Table of distance to the site's neighbours and change in volume per atom for point defects in crystals that contain tellurium

We calculate the distance to the site's neighbours and change in volume per atom of 8 point defects in crystals that contain tellurium with PBE+D3(BJ), using GPAW 26.7.0, and collect the results in the table below.

| crystal | crystal structure | defect | mean distance to neighbours (Å) | change in volume (%) |
|---|---|---|---|---|
| WMoTe2S2 | P3m1 | 25% In | 3.28 | 3.107 |
| Ga2TeSe | R3m | Sn-doped, cell of 28 atoms | 2.71 | 1.312 |
| InSbTe3 | R3m | 8.33% Br | 3.03 | 0.894 |
| WTeSe | Cm | Nb-doped, cell of 24 atoms | 2.71 | 0.617 |
| Mo4Te3Se2S3 | P3m1 | 16.7% Sb | 2.71 | -0.113 |
| Mo2TeSe2S | P3m1 | 8.33% V | 2.43 | -0.598 |
| TiSnTeS3 | P3m1 | 8.33% P, −0.5% biaxial strain in the (0001) plane | 2.55 | -0.973 |
| Ga2TeS | P-6m2 | 25% Zn, +1.5% biaxial strain in the (0001) plane | 2.54 | -1.192 |

The distance to the site's neighbours is largest for WMoTe2S2 with 25% In, at 3.28 Å, and smallest for Mo2TeSe2S with 8.33% V, at 2.43 Å. Sort the table by change in volume per atom, and the distance to the site's neighbours mostly increases along with it. Sn-doped Ga2TeSe does not fit this tendency: its change in volume per atom is larger than that of InSbTe3 with 8.33% Br (1.312 % against 0.894 %), yet its distance to the site's neighbours is smaller, 2.71 Å against 3.03 Å.